# Table of change in volume per atom, maximum gap near the Fermi level and distance to the site's neighbours for point defects in crystals that contain phosphorus

The values in the following table are change in volume per atom, maximum gap near the Fermi level and distance to the site's neighbours for 11 point defects in crystals that contain phosphorus, all computed with PBEsol in VASP.

```
crystal      crystal structure                                                                defect  change in volume (%)  max. gap near the Fermi level (eV)  mean distance to neighbours (Å)
Ga2InAs2P                 Imm2                                            Si-doped, cell of 30 atoms                   0.5                                 0.4                             2.45
Al2GaInAs3P               Amm2                                            Zn-doped, cell of 32 atoms                  -0.4                                 0.5                             2.42
Li4PH                   I4_1/a                                             C-doped, cell of 24 atoms                  -8.5                                 0.5                             2.22
Ga4In2AsP5                  Cm                                            Sn-doped, cell of 24 atoms                   0.8                                 0.6                             2.54
Al4Ga2AsP5                  Cm                                            Pb-doped, cell of 36 atoms                   2.1                                 0.9                             2.67
Al2AsP                     R3m  Ge-doped, −1.2% biaxial strain in the (0001) plane, cell of 28 atoms                   0.4                                 1.0                             2.43
ZnSiAsP                     Cc                                            Al-doped, cell of 32 atoms                   0.7                                 1.0                             2.39
GaP                      I-4m2                     6.25% Sn, +2.4% biaxial strain in the (001) plane                   0.5                                 1.1                             2.53
Al4As3P                   Pmm2                                            Te-doped, cell of 32 atoms                   1.1                                 1.2                             2.70
RbSn2P3O12                 R-3                                            In-doped, cell of 36 atoms                   2.1                                 3.5                             2.13
Li3PO4                  Pmn2_1                                             S-doped, cell of 32 atoms                   5.4                                 4.8                             2.00
```

The largest maximum gap near the Fermi level in the table belongs to S-doped Li3PO4 (4.8 eV), the smallest to Si-doped Ga2InAs2P (0.4 eV). In most pairs of crystals, the one with the larger maximum gap near the Fermi level also has the larger change in volume per atom. GaP with 6.25% Sn and Pb-doped Al4Ga2AsP5 go against this tendency. GaP with 6.25% Sn has the larger maximum gap near the Fermi level (1.1 eV against 0.9 eV), yet its change in volume per atom is smaller (0.5 % against 2.1 %). The mean maximum gap near the Fermi level is 0.8 eV for the 7 crystals that contain arsenic and 2.5 eV for the rest.